### Results: density of states near the Fermi level and Fermi velocity for crystals that contain iridium

The table below lists the density of states near the Fermi level and Fermi velocity of 10 crystals that contain iridium, which I calculated with r2SCAN+rVV10 in VASP. Structure relaxation was done earlier, with PBEsol. I did not calculate the mean atomic mass. It is fixed by the formula of each crystal.

| crystal | DOS within 0.2 eV of the Fermi level (states/eV per atom) | mean atomic mass (u) | mean Fermi velocity (×10⁵ m/s) |
|---|---|---|---|
| LiGa2Ir (Heusler) | 0.4 | 84.65 | 8.75 |
| AlNiCuIr (P4mm) | 0.6 | 85.36 | 3.32 |
| Ga2CuIr (Heusler) | 0.4 | 98.80 | 8.41 |
| CoNiIrMo (Pmmm) | 1.0 | 101.45 | 2.59 |
| CoIrMo2 (P3m1) | 0.8 | 110.76 | 4.08 |
| IrRu3 (Imm2) | 0.8 | 123.86 | 6.31 |
| AgIr (Cmmm) | 1.0 | 150.05 | 4.12 |
| CuPtIr (half-Heusler) | 1.8 | 150.28 | 2.47 |
| Ir2RuW (Pmm2) | 0.5 | 167.34 | 5.29 |
| IrRe3 (I4/mmm) | 0.7 | 187.71 | 6.02 |

Of all entries, LiGa2Ir comes out with the highest Fermi velocity (8.75 ×10⁵ m/s). The lowest Fermi velocity is that of CuPtIr, at 2.47 ×10⁵ m/s. Sorting by density of states near the Fermi level roughly reverses the order by Fermi velocity, since higher densities of states near the Fermi level tend to come with lower Fermi velocities. I note IrRu3 against AlNiCuIr as an exception: the density of states near the Fermi level is 0.8 states/eV per atom vs. 0.6 states/eV per atom, so the density of states near the Fermi level of IrRu3 is higher, while its Fermi velocity, 6.31 ×10⁵ m/s, is higher than the 3.32 ×10⁵ m/s I get for AlNiCuIr.